Using GPAW with PBEsol, I obtained the band gap and mean nearest-neighbour distance of 12 films with (11-20) faces, listed in the table below.

```
crystal              crystal structure                    film  band gap (eV)  mean nearest-neighbour distance (Å)
In2Bi(11-20)                     P-6m2                   8.1 Å            0.0                                3.117
SnPbSe2(11-20)                    R-3m                   4.3 Å            1.2                                2.754
MgZnTe2(11-20)                     R3m                   6.6 Å            1.8                                2.631
Mg2AsI(11-20)                      R3m                   6.6 Å            1.4                                2.581
CaAl2Si2(11-20)                  P-3m1                   6.2 Å            0.0                                2.580
SrZn2P2(11-20)                   P-3m1                   6.1 Å            0.8                                2.496
GaAlAs2(11-20)                    P3m1                  10.0 Å            1.3                                2.441
CoCu(11-20)                    WC type                   8.6 Å            0.0                                2.377
Co3Ge2(11-20)                    P-6m2                   7.7 Å            0.0                                2.331
AlP(11-20)                    wurtzite                   3.9 Å            2.2                                2.302
Mg5Zn3Sn2O10(11-20)                  –  8 Å, Sn at the surface            2.4                                1.952
HfSiC2(11-20)                      R3m                   9.9 Å            0.8                                1.930
```

Of the crystals in the table, 3 contain magnesium. Their mean band gap is 1.9 eV, while that of the others is 0.7 eV. The band gap and the mean nearest-neighbour distance do not appear to be related in any clear way here.